### Data on mean nearest-neighbour distance, density and formation energy for crystals that contain silicon

We report the calculated mean nearest-neighbour distance, density and formation energy of 12 crystals that contain silicon. All values come from RPBE runs in SIESTA.

| crystal | mean nearest-neighbour distance (Å) | density (g/cm³) | formation energy (eV/atom) |
|---|---|---|---|
| Ti3PtSi4 (Pm) | 2.493 | 6.14 | -0.573 |
| ZrSiO4 (Pmc2_1) | 1.820 | 3.29 | -2.676 |
| Mg3In3SiGe (Pm) | 2.848 | 4.37 | 0.041 |
| Si9GeSn6 (R3m) | 2.501 | 3.99 | 0.160 |
| SiGeO4 (C222_1) | 1.677 | 3.04 | -1.891 |
| Co2PtRuSi8 (P4/mmm) | 2.367 | 6.06 | -0.345 |
| HfTiCo4Si4 (Cmmm) | 2.373 | 7.11 | -0.636 |
| SiGe2Sn (P-4m2) | 2.558 | 4.49 | 0.080 |
| SiGeO4 (I4_1md) | 1.811 | 4.95 | -1.751 |
| NiIrSi (Amm2) | 2.366 | 11.65 | -0.446 |
| Si2Ge4SnPb (Cm) | 2.543 | 5.04 | 0.130 |
| IrSi (Pnma) | 2.431 | 12.57 | -0.656 |

At the extremes of density lie IrSi, with 12.57 g/cm³, and SiGeO4 (C222_1), with 3.04 g/cm³. Knowing the mean nearest-neighbour distance of a crystal in this table says little about its density. For the 6 crystals that contain germanium, the density averages 4.31 g/cm³, compared with 7.80 g/cm³ for the rest.